For 10 crystals of space group P3m1 that contain selenium, the longitudinal speed of sound and lattice parameter a listed here were calculated with PBEsol, using the unnamed code. Only the mean atomic mass was not calculated, since it follows directly from the formula.

```json
[
  {"crystal": "Zn4TeSe2S", "mean atomic mass (u)": 72.39, "longitudinal speed of sound (km/s)": 4.34, "a (Å)": 4.006},
  {"crystal": "Zn2Cd4SeS5", "mean atomic mass (u)": 68.31, "longitudinal speed of sound (km/s)": 4.29, "a (Å)": 4.021},
  {"crystal": "La2HSeSF", "mean atomic mass (u)": 68.14, "longitudinal speed of sound (km/s)": 5.08, "a (Å)": 4.111},
  {"crystal": "MgZn5Te3Se3", "mean atomic mass (u)": 80.91, "longitudinal speed of sound (km/s)": 3.93, "a (Å)": 4.158},
  {"crystal": "Hg3TeSeS", "mean atomic mass (u)": 140.07, "longitudinal speed of sound (km/s)": 2.92, "a (Å)": 4.360},
  {"crystal": "Cd4TeSe3", "mean atomic mass (u)": 101.77, "longitudinal speed of sound (km/s)": 3.42, "a (Å)": 4.374},
  {"crystal": "Hg4Te2SeS", "mean atomic mass (u)": 146.07, "longitudinal speed of sound (km/s)": 2.86, "a (Å)": 4.427},
  {"crystal": "Cd2TeSe", "mean atomic mass (u)": 107.85, "longitudinal speed of sound (km/s)": 3.34, "a (Å)": 4.443},
  {"crystal": "MgCd5Te4Se2", "mean atomic mass (u)": 104.56, "longitudinal speed of sound (km/s)": 3.34, "a (Å)": 4.486},
  {"crystal": "Cd2Hg2Te3Se", "mean atomic mass (u)": 135.97, "longitudinal speed of sound (km/s)": 2.97, "a (Å)": 4.527}
]
```

A higher longitudinal speed of sound is, for the most part, accompanied by a lower mean atomic mass. For Zn4TeSe2S, the longitudinal speed of sound of 4.34 km/s exceeds the 4.29 km/s of Zn2Cd4SeS5, yet its mean atomic mass is higher, 72.39 u against 68.31 u, contrary to the trend. On average, the longitudinal speed of sound is 2.92 km/s for the 3 crystals that contain mercury, against 3.96 km/s for the rest.